The table lists 14 films with (11-20) faces with their mean nearest-neighbour distance, minimum direct gap and electron affinity. All values come from PBEsol calculations run in GPAW.

| crystal | crystal structure | film | mean nearest-neighbour distance (Å) | minimum direct gap (eV) | electron affinity (eV) |
|---|---|---|---|---|---|
| B3BiSbAs(11-20) | P3m1 | 7.3 Å | 2.145 | 0.52 | 4.50 |
| Sn2PbSe3(11-20) | P-3m1 | 8.5 Å | 2.775 | 0.72 | 3.82 |
| Ga2SbAs(11-20) | R3m | 8.3 Å | 2.502 | 0.94 | 4.01 |
| GaAlSb2(11-20) | R3m | 8.7 Å | 2.644 | 0.99 | 4.13 |
| Ga2CS(11-20) | R3m | 10.5 Å | 2.064 | 1.02 | 4.11 |
| GaAlAs2(11-20) | P3m1 | 12.0 Å | 2.440 | 1.37 | 4.12 |
| AlGa2As3(11-20) | P3m1 | 8.0 Å | 2.446 | 1.39 | 4.16 |
| ZnHgS2(11-20) | R3m | 7.9 Å | 2.333 | 1.41 | 4.48 |
| In2BiP(11-20) | R3m | 4.4 Å | 2.592 | 1.49 | 3.55 |
| AlInBiP(11-20) | R3m | 4.3 Å | 2.463 | 1.62 | 3.59 |
| NaBeAs(11-20) | P6_3/mmc | 3.8 Å | 2.312 | 1.77 | 2.66 |
| Zn4Te2SeS(11-20) | P3m1 | 8.2 Å | 2.415 | 1.98 | 3.50 |
| AlTlSeS(11-20) | R3m | 5.5 Å | 2.481 | 2.21 | 3.42 |
| Al2CO(11-20) | P-6m2 | 8.6 Å | 1.941 | 2.41 | 2.94 |

B3BiSbAs(11-20) has the largest electron affinity here, 4.50 eV. NaBeAs(11-20) has the smallest, 2.66 eV. Put the minimum direct gap next to the electron affinity. Where the minimum direct gap is larger, the electron affinity is mostly smaller.

ZnHgS2(11-20) and Sn2PbSe3(11-20) break the pattern. The minimum direct gap of ZnHgS2(11-20) is larger: 1.41 eV against 0.72 eV. But its electron affinity is larger: 4.48 eV against 3.82 eV. Likewise for AlGa2As3(11-20) compared with Ga2SbAs(11-20). The larger minimum direct gap belongs to AlGa2As3(11-20), with 1.39 eV against 0.94 eV. Its electron affinity should then follow the tendency. Instead it is larger, with 4.16 eV against 4.01 eV for Ga2SbAs(11-20). Look at the 3 crystals that contain antimony. On average their electron affinity is 4.21 eV. For the rest it is 3.67 eV.